**Values of maximum atomic spin moment and band gap across crystals of space group R3**

For 9 crystals of space group R3, the maximum atomic spin moment and band gap were calculated with HSEsol using VASP 6.6.1 and are given below. All structures had been relaxed with PBEsol prior to these calculations. Unlike the other columns, the mean atomic mass comes directly from the formula, not from the calculations.

| crystal | max. spin moment of an atom (μB) | mean atomic mass (u) | band gap (eV) |
|---|---|---|---|
| Ni3SO6 | 1.7 | 30 | 3.4 |
| AlFeBi2O6 | 4.2 | 60 | 3.2 |
| Ni3TeO6 | 1.7 | 40 | 2.3 |
| Ni3SeO6 | 1.7 | 35 | 1.7 |
| Sc2TiBiO6 | 0.5 | 44 | 0.9 |
| TiAl2BiO6 | 0.9 | 41 | 0.0 |
| Cr2GaCuSe6 | 3.1 | 71 | 0.0 |
| NbCr2AlSe6 | 3.0 | 70 | 0.0 |
| TaCr2AlSe6 | 2.9 | 79 | 0.0 |

The band gap shows no steady trend as one element descends its group: Ni3SO6 3.4 eV, Ni3SeO6 1.7 eV, Ni3TeO6 2.3 eV. A larger band gap mostly goes with a lower mean atomic mass. AlFeBi2O6 departs from this trend: its band gap of 3.2 eV exceeds the 1.7 eV of Ni3SeO6, yet its mean atomic mass of 60 u is higher than the 35 u of Ni3SeO6. A mean band gap of 1.9 eV is found for the 6 crystals that contain oxygen, against 0.0 eV for all others.

The calculations leave open whether every crystal listed can be made. A number of them have not been realised outside computation.